The table lists the mean nearest-neighbour distance and band gap of 19 crystals that contain zinc, calculated with r2SCAN+D3(BJ) in GPAW.

```
crystal       structure  mean nearest-neighbour distance (Å)  band gap (eV)
ZnBeO2             P3m1                                1.717           2.84
ZnO            P4_2/mnm                                1.930           1.23
ZnSnO2             I4mm                                2.083           1.74
ZnSn2O3          P4/nmm                                2.145           0.00
ZnBeS2             P3m1                                2.160           3.59
Zn2PF             P-6m2                                2.325           0.00
Zn2HgS3            P3m1                                2.347           1.16
Zn2SeS            P-4m2                                2.356           2.26
Zn4TeSe2S            Pm                                2.405           1.35
LiZnP      half-Heusler                                2.451           1.55
Zn2Si      antifluorite                                2.510           0.00
ZnCd2Se3           P3m1                                2.535           1.14
ZnCd2Cl6          P-3m1                                2.579           4.33
CaZn2As2          P-3m1                                2.592           0.93
ZnCd2Te2S          P3m1                                2.616           0.35
ZnI2           P4_2/nmc                                2.622           2.91
ZnSe          NiAs type                                2.648           0.00
MgZnTe2            P3m1                                2.669           1.91
ZnCdTe2            P3m1                                2.677           1.32
```

ZnCd2Te2S and ZnI2 have almost the same mean nearest-neighbour distance (2.616 Å and 2.622 Å) but clearly different values of band gap (0.35 eV and 2.91 eV). The mean nearest-neighbour distance and the band gap do not appear to be related in any consistent way here.